Below are the calculated gap between filled and empty levels and defect formation energy of 9 point defects in crystals that contain selenium. All values come from PBE calculations in Quantum ESPRESSO 7.5.

```
crystal        crystal structure                                                    defect  gap between filled and empty levels (eV)  defect formation energy (eV)
ZrSeS                       Imma                               S vacancy, cell of 23 atoms                                      0.00                          2.75
Zn3Cd3TeSe3S2               P31m                       Te-on-Se antisite, cell of 36 atoms                                      0.89                          0.43
GeAsSe                         –  Se-on-Ge antisite (site 1 of 2), sheet, cell of 24 atoms                                      0.82                          1.91
Zn3Se2S                     P3m1                         Cu interstitial, cell of 25 atoms                                      0.00                          2.49
Mg2Cd3Hg3Se8                P222                         Se interstitial, cell of 33 atoms                                      0.27                          1.21
Na2SeO4                     Fddd                              Na vacancy, cell of 27 atoms                                      0.00                          4.95
HgCdSe2                     P3m1                       Hg-on-Cd antisite, cell of 36 atoms                                      0.00                          0.85
Sn2SeS3                     Imm2                              Se vacancy, cell of 23 atoms                                      0.37                          1.13
CdSe                 zinc blende                              Se vacancy, cell of 31 atoms                                      1.29                          2.82
```

Among these crystals, the defect formation energy is highest for the Na vacancy in Na2SeO4, at 4.95 eV, and lowest for the Te-on-Se antisite in Zn3Cd3TeSe3S2, at 0.43 eV. Within this set, knowing the defect formation energy of a crystal says little about its gap between filled and empty levels. Crystals that contain cadmium, 4 in this table, reach a mean defect formation energy of 1.33 eV. The remaining crystals have a mean of 2.65 eV. Only neutral defects are considered, and their energies assume exchange of atoms with the pure elements.